**Calculated maximum atomic spin moment and density of crystals that contain tellurium**

For 8 crystals that contain tellurium, the table shows the maximum atomic spin moment and density. These were obtained from rev-vdW-DF2 calculations in VASP 6.6.1.

```json
[
  {"crystal": "VPtTe2Se2", "structure": "P-6m2", "max. spin moment of an atom (μB)": 0.6, "density (g/cm³)": 7.920},
  {"crystal": "NbFeTe2S2", "structure": "P-6m2", "max. spin moment of an atom (μB)": 1.6, "density (g/cm³)": 6.189},
  {"crystal": "MnTe2", "structure": "P6_3mc", "max. spin moment of an atom (μB)": 2.9, "density (g/cm³)": 6.785},
  {"crystal": "VTe2", "structure": "P6_3/mmc", "max. spin moment of an atom (μB)": 0.9, "density (g/cm³)": 6.745},
  {"crystal": "VGe2SbTe5", "structure": "P3m1", "max. spin moment of an atom (μB)": 2.1, "density (g/cm³)": 6.355},
  {"crystal": "TaFeTe4", "structure": "P2/m", "max. spin moment of an atom (μB)": 0.8, "density (g/cm³)": 8.047},
  {"crystal": "MnTe", "structure": "zinc blende", "max. spin moment of an atom (μB)": 4.2, "density (g/cm³)": 4.862},
  {"crystal": "V2WMoTe8", "structure": "P-6m2", "max. spin moment of an atom (μB)": 0.8, "density (g/cm³)": 7.695}
]
```

Most crystals with a larger maximum atomic spin moment have a lower density. The rule is not strict. MnTe2 and NbFeTe2S2 go against this tendency. The maximum atomic spin moment of MnTe2 is larger, 2.9 μB against 1.6 μB. Yet its density is higher, 6.785 g/cm³ against 6.189 g/cm³.